Table of elastic constant C33 and minimum optical phonon frequency for crystals that contain oxygen

The table below lists the elastic constant C33 and minimum optical phonon frequency of 15 crystals that contain oxygen, calculated with MACE-MPA-0+D3(BJ) in MACE 0.3.16.

| crystal | structure | C33 (GPa) | min. optical phonon at Γ (cm⁻¹) |
|---|---|---|---|
| Li2MgTa2O7 | I4/mmm | 123.59 | -207.68 |
| BaSrPt2O6 | P-6m2 | 188.20 | -65.96 |
| ZnSn3O4 | P4mm | 25.20 | 19.21 |
| GeSnO3 | R32 | 177.77 | 26.82 |
| SrSc2B2O7 | R32 | 153.29 | 31.41 |
| ScInCdO4 | R3m | 215.60 | 54.75 |
| Ce2CdSnO6 | R3 | 60.51 | 64.77 |
| Zn3CdO4 | R-3m | 278.61 | 79.42 |
| AlNO4 | P3_121 | 218.83 | 84.13 |
| CdPbO2 | P4mm | 22.58 | 85.72 |
| CaZnO2 | R3m | 169.91 | 88.41 |
| SnCO4 | I-4 | 36.16 | 151.55 |
| GeO2 | rutile | 478.63 | 155.42 |
| ScAl3O6 | R-3 | 318.26 | 217.35 |
| MgH2O2 | P-3m1 | 96.66 | 281.82 |

Of the crystals listed, GeO2 has the highest elastic constant C33, at 478.63 GPa, and CdPbO2 has the lowest, at 22.58 GPa. Knowing the minimum optical phonon frequency of a crystal in this table gives little indication of its elastic constant C33. Although the minimum optical phonon frequency of AlNO4 (84.13 cm⁻¹) is close to that of CdPbO2 (85.72 cm⁻¹), the two crystals differ markedly in elastic constant C33, with 218.83 GPa and 22.58 GPa. In the table of phonon frequencies, a negative value denotes an imaginary frequency, which indicates that the structure is not stable in this form. It remains open, from calculations like these, whether each crystal can be made. Some of them exist only on paper.